Computed surface energy and mean nearest-neighbour distance of films that contain nickel

All values in the following table come from PET-OMat-S calculations in UPET and give the surface energy and mean nearest-neighbour distance of 8 films that contain nickel.

| crystal | crystal structure | film | surface energy (J/m²) | mean nearest-neighbour distance (Å) |
|---|---|---|---|---|
| NiS2(001) | Pa-3 | 5.5 Å | 0.21 | 2.1738 |
| Ni3Si(311) | Cu3Au type | 4.2 Å | 2.13 | 2.2519 |
| CoNiSi4(101) | P4/mmm | 12.3 Å | 1.31 | 2.3059 |
| CoNi2Si6(100) | I4/mmm | 7.6 Å | 1.38 | 2.3181 |
| HfNi2Si2(100) | I4/mmm | 9.3 Å | 2.10 | 2.3552 |
| NiCu2Pt(010) | Cm | 4.0 Å | 1.91 | 2.4767 |
| FeNiPtMo(110) | P4mm | 5.7 Å | 2.44 | 2.5353 |
| ZrNi(010) | Cmcm | 15.0 Å | 1.29 | 2.6257 |

FeNiPtMo(110) shows the highest surface energy in this set, 2.44 J/m², and NiS2(001) the lowest, 0.21 J/m². No clear trend links the surface energy to the mean nearest-neighbour distance in the data shown here.